Calculations with rev-vdW-DF2 in Quantum ESPRESSO 7.5 supplied the formation energy, density and volume per atom shown below for 9 crystals of three elements. The mean atomic mass is not a calculated result but follows directly from the formula.

| crystal | structure | formation energy (eV/atom) | density (g/cm³) | mean atomic mass (u) | volume per atom (Å³) |
|---|---|---|---|---|---|
| BePbF4 | Pnma | -2.92 | 5.5 | 49 | 14.6 |
| ReMoS4 | P-6m2 | -0.71 | 6.4 | 68 | 17.6 |
| CuAgCl2 | P4/mmm | -0.39 | 5.3 | 61 | 19.0 |
| GeSnCl4 | C2/m | -1.02 | 3.3 | 56 | 27.7 |
| SnPbI6 | R3 | -0.74 | 5.5 | 136 | 41.3 |
| TaPbC2 | P3m1 | 0.85 | 10.2 | 103 | 16.8 |
| AlBN2 | Cm | -1.06 | 3.0 | 16 | 9.1 |
| ZnPbS2 | P-6m2 | -0.50 | 5.0 | 84 | 27.8 |
| B3AsN2 | Cm | -0.52 | 3.6 | 23 | 10.5 |

Of the crystals listed, SnPbI6 has the largest volume per atom, at 41.3 Å³, and AlBN2 the smallest, at 9.1 Å³. There is a general tendency for the mean atomic mass to be higher in crystals with a larger volume per atom. The tendency does not hold for GeSnCl4 and TaPbC2. With a volume per atom of 27.7 Å³, GeSnCl4 exceeds TaPbC2 (16.8 Å³), while its mean atomic mass of 56 u is lower than the 103 u of TaPbC2.